**Calculated surface energy and mean nearest-neighbour distance of films that contain titanium**

Below are calculated values of the surface energy and mean nearest-neighbour distance for 9 films that contain titanium. The method is PET-OMAD-S, and the program is UPET.

```
crystal	crystal structure	film	surface energy (J/m²)	mean nearest-neighbour distance (Å)
TiTaC2(110)	P4/mmm	4.4 Å	1.96	2.09
Ti3Nb(100)	I4/mmm	5.9 Å	1.77	2.66
TiSiGe(110)	F222	4.3 Å	1.97	2.49
ZrTiO4(100)	C2/m	5.1 Å	1.19	1.96
TiCu(101)	P4/nmm	11.1 Å	2.32	2.54
MgTiAu2Ge2(11-20)	R3m	8.6 Å	1.25	2.60
TiAl2(001)	I4_1/amd	12.2 Å	1.69	2.71
HfTiGe2(010)	P2_1/m	5.7 Å	1.65	2.58
TiTa4Mo5(110)	P4/mmm	6.8 Å	2.78	2.70
```

The surface energy of TiTa4Mo5(110) is 2.78 J/m², the highest in the table. The surface energy of ZrTiO4(100) is 1.19 J/m², the lowest. The surface energy does not follow the mean nearest-neighbour distance in any clear way in this table. Compare TiAl2(001) with TiTa4Mo5(110). Their values of mean nearest-neighbour distance are close, at 2.71 Å and 2.70 Å. Their values of surface energy are not: 1.69 J/m² and 2.78 J/m².